# Crystals of three elements: formation energy and net spin moment per atom

The data set covers 9 crystals of three elements. For each of them the table gives the formation energy and net spin moment per atom, calculated with PBEsol in VASP 6.6.1.

```
crystal    structure  formation energy (eV/atom)  net moment per atom (μB)
CsNiCl3     P6_3/mmc                     -1.2583                      0.40
Zn3CoO4           Pm                     -1.2529                      0.00
CoPdSi         P-62m                     -0.5552                      0.15
VFeC            P3m1                     -0.1826                      0.28
Fe2SbAs         Amm2                     -0.1088                      0.51
GaFe6Sn       P4/mmm                     -0.0410                      1.68
Fe7Co4Ni3     P4/mmm                      0.0321                      1.98
Fe5NiC2           C2                      0.0338                      1.09
CaMnZn2       P4/nmm                      0.1800                      0.74
```

Crystals with a higher formation energy mostly have a larger net spin moment per atom as well. This does not hold for CoPdSi and CsNiCl3: CoPdSi has the higher formation energy of the two, -0.5552 eV/atom against -1.2583 eV/atom, and still the smaller net spin moment per atom, 0.15 μB against 0.40 μB.

In this table Fe7Co4Ni3 reaches the largest net spin moment per atom, 1.98 μB, while Zn3CoO4 has the smallest net spin moment per atom, 0.00 μB. Of the crystals in the table, 5 contain iron. Their mean net spin moment per atom is 1.11 μB, while the others average 0.32 μB.